The values of formation energy, lattice parameter a, minimum direct gap and density in this table are calculated, not measured. They come from r2SCAN runs in the unnamed code for 7 crystals of space group P31m that contain oxygen.

```
crystal,formation energy (eV/atom),a (Å),minimum direct gap (eV),density (g/cm³)
Cs3As5O9,-1.55,8.584,3.752,4.0
Rb3As5O9,-1.53,8.434,3.625,3.6
K3As5O9,-1.52,8.348,3.555,3.1
Na6S5O,-1.06,7.416,1.582,2.1
MgZn2Cd3O6,-1.56,5.859,0.768,5.8
MgZn3Cd2O6,-1.66,5.816,1.135,5.7
Mg3Zn2CdO6,-2.17,5.746,1.834,4.6
```

- The largest lattice parameter a here is 8.584 Å, for Cs3As5O9. The smallest is 5.746 Å, for Mg3Zn2CdO6.
- Where the lattice parameter a is larger, the minimum direct gap is mostly larger too.
- MgZn2Cd3O6 and Mg3Zn2CdO6 do not fit the tendency. The lattice parameter a is 5.859 Å for MgZn2Cd3O6 and 5.746 Å for Mg3Zn2CdO6. The minimum direct gap is 0.768 eV for MgZn2Cd3O6 and 1.834 eV for Mg3Zn2CdO6, so the minimum direct gap of MgZn2Cd3O6 is smaller.
- In the series K3As5O9 8.348 Å, Rb3As5O9 8.434 Å, Cs3As5O9 8.584 Å, one element moves down its group of the periodic table. The lattice parameter a rises at each step.